Selenium vacancies: outward shift of the neighbours and maximum shift of a host atom

The table below lists outward shift of the neighbours and maximum shift of a host atom for 8 selenium vacancies. All values were calculated at the PET-OMat-S level with UPET.

```
crystal      crystal structure                                                       defect  mean outward shift of neighbours (Å)  max. shift of a host atom (Å)
EuY2Se4                  I-42d                                 Se vacancy, cell of 27 atoms                                −0.009                          0.360
InSbSe3                      –  Se vacancy (next to 4 In and 2 Sb), sheet, cell of 19 atoms                                 0.062                          0.398
Mg4TeSeS2                 Cmmm                                 Se vacancy, cell of 31 atoms                                −0.104                          0.105
Zn2Cd3HgSe6               P3m1                   Se vacancy (site 3 of 6), cell of 35 atoms                                 0.072                          1.719
Cd2Hg2SeS3                 R3m                                 Se vacancy, cell of 31 atoms                                −0.263                          1.829
MgZn4Te2Se3                 Cm         Se vacancy (next to 2 Mg and 2 Zn), cell of 29 atoms                                −0.247                          1.100
ZrHfTaSe6                    –  Se vacancy (next to 2 Ta and 1 Zr), sheet, cell of 26 atoms                                 0.385                          0.485
GaInSe2                      –           Se vacancy (next to 3 Ga), sheet, cell of 47 atoms                                −0.156                          0.450
```

Within this set, the outward shift of the neighbours does not follow the maximum shift of a host atom in any evident way. The maximum shift of a host atom ranges from 0.105 Å for the Se vacancy in Mg4TeSeS2 to 1.829 Å for the Se vacancy in Cd2Hg2SeS3.